Below are 12 point defects in crystals that contain germanium. For each one the change in volume per atom and distance to the site's neighbours were calculated with SevenNet-0, using SevenNet.

```
crystal     crystal structure                      defect  change in volume (%)  mean distance to neighbours (Å)
SiGeSn2O8                  Pm                      25% Al                 −3.05                             1.93
SiGe                     P3m1   B-doped, cell of 24 atoms                 −3.07                             2.16
Si3Ge4Pb                 Amm2  Fe-doped, cell of 32 atoms                 −4.54                             2.25
Si10GeSn                   Cm   P-doped, cell of 36 atoms                 −0.18                             2.40
Si2Ge2Sn                  R3m                    8.33% Ga                 −0.06                             2.48
Si4GeSnC4                 I-4  Bi-doped, cell of 40 atoms                  1.87                             2.59
PdGe                     Pnma                    12.5% Si                 −1.38                             2.60
Si5Ge7                     Cm                      20% In                  5.27                             2.61
Hf2NiPtGe2              P-4m2  Ag-doped, cell of 24 atoms                  2.60                             2.70
Si9Ge5                    R3m  Bi-doped, cell of 42 atoms                  1.81                             2.71
Mo2Si3Ge                 Amm2                    5.56% In                  1.60                             2.75
MnAlGe                 P4/nmm  Sn-doped, cell of 24 atoms                  1.67                             2.75
```

- Sort the crystals by change in volume per atom. The distance to the site's neighbours then mostly grows as well. So a larger change in volume per atom tends to mean a larger distance to the site's neighbours.
- The trend fails for Si5Ge7 with 20% In and Mo2Si3Ge with 5.56% In. Their change in volume per atom values are 5.27 % and 1.60 %. Their distance to the site's neighbours values are 2.61 Å and 2.75 Å. The distance to the site's neighbours of Si5Ge7 with 20% In is smaller, although its change in volume per atom is larger.
- The change in volume per atom ranges from −4.54 % for Fe-doped Si3Ge4Pb to 5.27 % for Si5Ge7 with 20% In.